# Volume per atom and density across crystals that contain tellurium

This section reports the volume per atom and density of 10 crystals that contain tellurium. The values were computed at the PBE level using VASP. The mean atomic mass is not a calculated result. It follows directly from the chemical formula.

| crystal | structure | volume per atom (Å³) | density (g/cm³) | mean atomic mass (u) |
|---|---|---|---|---|
| Li3SbTe4 | Cmmm | 25.89 | 5.235 | 81.6 |
| Y6TeO12 | R-3 | 13.84 | 5.387 | 44.9 |
| SnPTe3 | P2_1/c | 32.44 | 5.451 | 106.5 |
| NbCu3Te2S2 | Cmm2 | 22.88 | 5.468 | 75.4 |
| Cd3Hg2Te4Se | I-4m2 | 35.16 | 6.271 | 132.8 |
| BaLiLaTeO6 | F-43m | 13.12 | 6.414 | 50.7 |
| ZnCdHg4Te6 | C2 | 32.87 | 7.349 | 145.5 |
| AuTe2I | Pmma | 32.31 | 7.441 | 144.8 |
| Pb4TeSeS2 | P2/m | 29.82 | 7.653 | 137.4 |
| Ta4InTe4Se4 | F-43m | 26.85 | 7.921 | 128.1 |

Where the volume per atom is larger, the mean atomic mass is mostly higher too. The tendency does not hold for SnPTe3 and Pb4TeSeS2. Of the two, SnPTe3 has the larger volume per atom, at 32.44 Å³ compared with 29.82 Å³. Its mean atomic mass, however, is lower: 106.5 u compared with 137.4 u. The volume per atom ranges from 13.12 Å³ for BaLiLaTeO6 to 35.16 Å³ for Cd3Hg2Te4Se.

Calculations of this kind do not show whether all of these crystals can be made. Some of them exist only on paper.